Calculated values of minimum direct gap, formation energy, density and volume per atom follow for 15 crystals of space group Pm. Method: PBE. Program: VASP.

| crystal | minimum direct gap (eV) | formation energy (eV/atom) | density (g/cm³) | volume per atom (Å³) |
|---|---|---|---|---|
| SrZrHfPbO6 | 3.35 | -2.9362 | 7.51 | 14.596 |
| Mg2ZnCdTe4 | 1.39 | -0.6561 | 4.55 | 33.637 |
| Al4PN3 | 0.52 | -0.9848 | 2.95 | 12.720 |
| Nb2VSbO10 | 1.19 | -2.1704 | 4.55 | 13.526 |
| Mg3Zn4CdTe8 | 1.23 | -0.5988 | 4.73 | 32.215 |
| Ta3SbS10 | 0.34 | -0.4906 | 4.22 | 27.708 |
| YScInN3 | 1.31 | -1.0626 | 6.12 | 13.150 |
| Mg3Zn5S8 | 2.42 | -0.9946 | 3.06 | 22.278 |
| AlIn5P6 | 0.77 | -0.2882 | 4.29 | 25.404 |
| Lu2AlGaIn2N6 | 1.51 | -0.6322 | 8.85 | 11.884 |
| LaLu2BiO6 | 3.24 | -2.8364 | 8.92 | 14.785 |
| Al2In2SbAs2P | 0.32 | -0.2899 | 4.50 | 27.068 |
| TaNbP2O10 | 2.53 | -2.1791 | 4.32 | 13.614 |
| Hf5GeN8 | 1.35 | -1.2685 | 8.25 | 15.491 |
| Y2SiGeO7 | 4.21 | -2.9159 | 4.32 | 13.657 |

Y2SiGeO7 has the largest minimum direct gap in the table, at 4.21 eV. Al2In2SbAs2P has the smallest, at 0.32 eV. Crystals with a higher formation energy mostly have a smaller minimum direct gap. Lu2AlGaIn2N6 and Nb2VSbO10 do not fit. With -0.6322 eV/atom against -2.1704 eV/atom, Lu2AlGaIn2N6 has the higher formation energy. Its minimum direct gap, 1.51 eV, is nonetheless larger than that of Nb2VSbO10, 1.19 eV. Compare also Mg3Zn4CdTe8 with Al4PN3. The formation energy is higher for Mg3Zn4CdTe8 (-0.5988 eV/atom) than for Al4PN3 (-0.9848 eV/atom). The minimum direct gap does not follow. It is larger for Mg3Zn4CdTe8 (1.23 eV) than for Al4PN3 (0.52 eV). Compare Al4PN3 and Mg3Zn5S8. Formation energy: -0.9848 eV/atom and -0.9946 eV/atom, almost equal. Minimum direct gap: 0.52 eV and 2.42 eV, clearly apart. Grouped by whether they contain oxygen: mean minimum direct gap is 2.90 eV for the 5 that do and 1.12 eV for those that do not.

Not every crystal here is known to be possible to make. Some exist only on paper. Calculations of this kind do not settle that.